**Band gap and effective electron mass in crystals of space group Fm-3m from calculations**

This table lists the band gap and effective electron mass of 8 crystals of space group Fm-3m. The values were calculated with LDA (VWN) in FLEUR. The crystal structures had been relaxed with PBEsol before these calculations. The mean atomic mass is not a calculated result. It follows directly from the chemical formula.

| crystal | mean atomic mass (u) | band gap (eV) | electron mass (mₑ) |
|---|---|---|---|
| Li3Bi | 57 | 0.43 | 0.4 |
| Mg2FeH6 | 12 | 1.74 | 0.8 |
| K2PdF6 | 33 | 2.09 | 2.0 |
| Cs2LiGaCl6 | 56 | 2.37 | 0.5 |
| TiSnPb2O6 | 68 | 2.59 | 0.3 |
| Ba2BiPO6 | 61 | 2.64 | 0.4 |
| Cs2LiBiBr6 | 96 | 2.79 | 0.5 |
| BaSrHf2O6 | 68 | 3.58 | 0.5 |

The columns for mean atomic mass and band gap show a trend. The band gap mostly increases as the mean atomic mass increases. One exception can be seen when Li3Bi is compared with K2PdF6. Li3Bi has the higher mean atomic mass, 57 u against 33 u. But its band gap is smaller, 0.43 eV against 2.09 eV. The 3 crystals that contain oxygen have a mean band gap of 2.94 eV. The other crystals have a mean band gap of 1.88 eV. The band gaps here come from LDA (VWN). Such band gaps are usually smaller than the measured ones.